# Results for crystals that contain silicon: formation energy and net spin moment per atom

The following table contains calculated values of the formation energy and net spin moment per atom for 13 crystals that contain silicon. The calculations were performed in GPAW 26.7.0 with PBE.

```
crystal               formation energy (eV/atom)  net moment per atom (μB)
Ta3Ir4MoSi4 (Pm)                           −0.72                      0.05
Ti3Co3SiGe2 (P-6)                          −0.65                      0.06
VRuSi (P-62m)                              −0.46                      0.25
Mn4RhIr3Si4 (Pm)                           −0.51                      1.16
Co3PdSiGe (Pmma)                           −0.22                      0.24
Fe2SiGe (P2_1)                             −0.26                      0.50
Co2Ni2SiGe (P-6m2)                         −0.29                      0.12
Mn2Ir2SiSn (Pmn2_1)                        −0.19                      1.24
YMn6Si3Ge2Sn (P-6m2)                       −0.30                      0.87
ZnFe6Si (P2/m)                             −0.03                      1.65
LaFeSi (I4_1md)                            −0.37                      0.55
MnAg2Si (Heusler)                           0.29                      1.03
CePtSi2 (Cmcm)                             −0.97                      0.09
```

At 1.65 μB, the net spin moment per atom of ZnFe6Si is the largest in this set. That of Ta3Ir4MoSi4, at 0.05 μB, is the smallest. In general, crystals with a larger net spin moment per atom also have a higher formation energy, although the relation is not strict. This does not hold for Mn4RhIr3Si4 and Co3PdSiGe. The net spin moment per atom is 1.16 μB for Mn4RhIr3Si4 and 0.24 μB for Co3PdSiGe, whereas the formation energy is −0.51 eV/atom for Mn4RhIr3Si4 and −0.22 eV/atom for Co3PdSiGe, so that the formation energy of Mn4RhIr3Si4 is lower. Averaged over the 4 crystals that contain manganese, the net spin moment per atom is 1.07 μB. For the others, the average is 0.39 μB.